### Results for films with (001) faces that contain silicon: electron affinity, ionisation energy and minimum direct gap

With VASP 6.6.1, the electron affinity, ionisation energy and minimum direct gap were computed at the SCAN level for 8 films with (001) faces that contain silicon, which are collected in the following table. These calculations were performed on structures that had already been relaxed at the PBE level.

\begin{tabular}{lrrrrr}
\hline
crystal & crystal structure & film & electron affinity (eV) & ionisation energy (eV) & minimum direct gap (eV) \\
\hline
SiO2(001) & P4\_12\_12 & 5.3 Å & 4.65 & 8.4 & 3.752 \\
Si2Ge3O10(001) & – & 7 Å, Si at the surface & 7.00 & 8.0 & 1.046 \\
SiGeO4(001) & P2\_1/c & 9.4 Å & 4.40 & 7.6 & 3.152 \\
Si5S2O8(001) & – & 9 Å, S at the surface & 4.12 & 7.4 & 3.296 \\
Si5Se2O8(001) & – & 9 Å, Se at the surface & 3.97 & 6.8 & 2.837 \\
Si5Te2O8(001) & – & 9 Å, Te at the surface & 4.05 & 5.9 & 1.938 \\
Si(001) & diamond & 12.3 Å, H-capped & 3.83 & 5.2 & 1.388 \\
SiGe(001) & Pmma & 22.4 Å, H-capped & 3.81 & 4.7 & 0.914 \\
\hline
\end{tabular}

The electron affinity and the ionisation energy largely increase together: the higher the ionisation energy, the larger the electron affinity in most cases. One deviation is found for SiO2(001) and Si2Ge3O10(001). The ionisation energy is 8.4 eV for SiO2(001) and 8.0 eV for Si2Ge3O10(001), while the electron affinity is 4.65 eV and 7.00 eV, so the electron affinity of SiO2(001) is smaller despite its higher ionisation energy.